## Calculated densities of states near the Fermi level of crystals of space group Pnnm

Calculations with TPSS in VASP give the densities of states near the Fermi level listed below for 7 crystals of space group Pnnm. The structures entering these calculations were taken from an earlier relaxation with PBEsol. The column of mean atomic mass requires no calculation, as it is determined by the formula.

```
crystal  DOS within 0.2 eV of the Fermi level (states/eV per atom)  mean atomic mass (u)
CuAuSn2                                                      0.322                 124.5
CrSb2                                                        0.517                  98.5
NiSb2                                                        0.409                 100.7
MoSb2                                                        0.784                 113.2
CuAgSn2                                                      0.333                 102.2
CoSb2                                                        0.296                 100.8
WSb2                                                         0.770                 142.5
```

No clear connection between the density of states near the Fermi level and the mean atomic mass can be seen among these crystals. For MoSb2 and WSb2, the density of states near the Fermi level is nearly equal (0.784 states/eV per atom and 0.770 states/eV per atom), while the mean atomic mass differs markedly (113.2 u and 142.5 u).